**Computed mean nearest-neighbour distance, formation energy and density of crystals that contain aluminium**

For 8 crystals that contain aluminium, mean nearest-neighbour distance, formation energy and density were computed with PBE, using GPAW 26.7.0, and are collected below. The mean atomic mass is not a calculated result but follows directly from the formula.

| crystal | mean nearest-neighbour distance (Å) | mean atomic mass (u) | formation energy (eV/atom) | density (g/cm³) |
|---|---|---|---|---|
| BaAl4 (I4/mmm) | 2.8720 | 49.05 | -0.2474 | 3.428 |
| AlGaIn4Sb3As3 (Cm) | 2.6449 | 95.50 | -0.1857 | 5.176 |
| AlIn2BiP2 (P3m1) | 2.5510 | 87.92 | -0.1493 | 5.179 |
| TiAlCo2 (P4/mmm) | 2.5349 | 48.18 | -0.5306 | 6.373 |
| AlGa3In2As6 (P3m1) | 2.5205 | 76.28 | -0.3131 | 4.923 |
| TiNbAlC (P-6m2) | 2.3220 | 44.94 | -0.6937 | 5.239 |
| AlB3P4 (P-43m) | 2.0648 | 22.91 | -0.2201 | 2.723 |
| YScAl2O6 (P-3m1) | 1.9418 | 28.38 | -3.2084 | 4.170 |

The largest mean nearest-neighbour distance in the table belongs to BaAl4 (2.8720 Å), the smallest mean nearest-neighbour distance to YScAl2O6 (1.9418 Å). Sorting by mean nearest-neighbour distance roughly sorts by mean atomic mass as well, with a larger mean nearest-neighbour distance usually meaning a higher mean atomic mass. Compared with AlIn2BiP2, BaAl4 has a larger mean nearest-neighbour distance, 2.8720 Å against 2.5510 Å, and nevertheless a lower mean atomic mass, 49.05 u against 87.92 u.